Below are 10 gallium-doped crystals. For each one, the table shows the maximum gap near the Fermi level and substitution energy that come out of our PBE+D3(BJ) calculations in VASP 6.6.1.

```
crystal	crystal structure	defect	max. gap near the Fermi level (eV)	substitution energy (eV)
Li2AlInS4	I-4	Ga-doped, cell of 32 atoms	3.1	-0.339
MgZnH4O4	C2/m	Ga-doped, cell of 40 atoms	2.3	4.294
PbI2	CdI2 type	Ga-doped, −0.75% biaxial strain in the (0001) plane, cell of 27 atoms	1.3	1.184
ZnSiN2	R3m	Ga-doped, cell of 28 atoms	0.8	0.132
Mo2SeS3	R3m	Ga-doped, cell of 24 atoms	0.7	4.507
Sn3Se2S4	P-3m1	Ga-doped, cell of 36 atoms	0.7	0.750
AlBPN	P-6m2	Ga-doped, cell of 36 atoms	0.6	1.527
WMo3S8	P-6m2	Ga-doped, cell of 48 atoms	0.5	4.670
Sn2SeS3	P3m1	Ga-doped, cell of 36 atoms	0.4	0.887
In4Se3S	P3m1	Ga-doped, cell of 32 atoms	0.4	-0.083
```

Of all these crystals, Ga-doped Li2AlInS4 shows the lowest substitution energy at -0.339 eV, while Ga-doped WMo3S8 reaches 4.670 eV, the highest substitution energy here. We find no clear link between maximum gap near the Fermi level and substitution energy across this table.